Calculated effective electron mass, volume per atom and effective hole mass: crystals that contain oxygen

The table below collects the effective electron mass, volume per atom and effective hole mass for 7 crystals that contain oxygen, computed with revTPSS in VASP.

```
crystal           structure  electron mass (mₑ)  volume per atom (Å³)  hole mass (mₑ)
ScAlGa2O6                R3               0.347                  10.1             2.1
VAg3O4                 C2/c               1.221                  14.2             1.1
Yb4S3O                Pm-3m               0.349                  20.2             0.6
Ca2GeO4              I4/mmm               0.402                  11.8             1.2
La2Sn2O7              Fd-3m               0.331                  14.1             1.0
SrTiO3     cubic perovskite               0.559                  12.1             1.1
SnSiO4                 Pmmm               0.243                  10.3             1.7
```

If we look down the volume per atom column, Yb4S3O has the largest volume per atom, 20.2 Å³, while ScAlGa2O6 has the smallest volume per atom, 10.1 Å³. There's a trend here: go to a larger effective hole mass and the volume per atom tends to be smaller. One exception is VAg3O4 against La2Sn2O7: VAg3O4 has the larger effective hole mass (1.1 mₑ against 1.0 mₑ), yet its volume per atom is larger, 14.2 Å³ against 14.1 Å³.